## Band gaps of crystals that contain lithium

This table brings together 7 crystals that contain lithium and their band gaps. The numbers come from WC calculations run in ABINIT. Before these calculations, all structures were relaxed with PBE. The mean atomic mass is not a result of the calculations. It follows directly from the formula.

```
crystal    structure  mean atomic mass (u)  band gap (eV)
Li3PSe2S2      P-42m                    34            1.8
LiNbS3           R3c                    39            0.8
Li5Br4Cl      I4/mmm                    39            4.9
LiCd           Fd-3m                    60            0.0
Li3PS4         I-42m                    23            2.7
LiPSe2            Cc                    49            0.8
LiNbSe3          R3c                    67            0.4
```

As a rule of thumb, the band gap tends to be smaller where the mean atomic mass is higher. There are exceptions. Li5Br4Cl goes against this: its mean atomic mass is higher than that of Li3PSe2S2 (39 u against 34 u), yet its band gap is larger (4.9 eV against 1.8 eV). The band gap ranges from 0.0 eV for LiCd up to 4.9 eV for Li5Br4Cl.